## Calculated elastic constant C12, heat capacity at 300 K and maximum zone-centre phonon frequency without LO shift of crystals of space group I-42d

This table gives calculated values of the elastic constant C12, heat capacity at 300 K and maximum zone-centre phonon frequency without LO shift for 7 crystals of space group I-42d. The calculations were carried out with PET-OMAD-S in UPET.

| crystal | C12 (GPa) | isobaric heat capacity at 300 K (J/(K·mol of atoms)) | max. phonon at Γ, no LO shift (cm⁻¹) |
|---|---|---|---|
| BeSnP2 | 56 | 20.5 | 591.78 |
| BeSnAs2 | 47 | 21.9 | 528.10 |
| LiGaTe2 | 19 | 23.6 | 325.43 |
| AlCuTe2 | 47 | 23.6 | 311.09 |
| CdGeAs2 | 48 | 23.6 | 256.01 |
| GaCuTe2 | 44 | 24.2 | 201.52 |
| InCuTe2 | 41 | 24.3 | 181.59 |

The elastic constant C12 ranges from 19 GPa for LiGaTe2 to 56 GPa for BeSnP2. The heat capacity at 300 K and the elastic constant C12 tend to move in opposite directions: most crystals with a higher heat capacity at 300 K have a lower elastic constant C12.

A case that does not fit is that of GaCuTe2 and LiGaTe2. The heat capacity at 300 K is 24.2 J/(K·mol of atoms) for GaCuTe2 and 23.6 J/(K·mol of atoms) for LiGaTe2, and the elastic constant C12 is 44 GPa and 19 GPa, so the crystal with the higher heat capacity at 300 K here has the higher elastic constant C12. The 4 crystals that contain tellurium have a mean elastic constant C12 of 38 GPa, compared with 50 GPa for the others. In the series AlCuTe2 47 GPa, GaCuTe2 44 GPa, InCuTe2 41 GPa, only one element changes, moving down a group of the periodic table, and the elastic constant C12 falls at each step.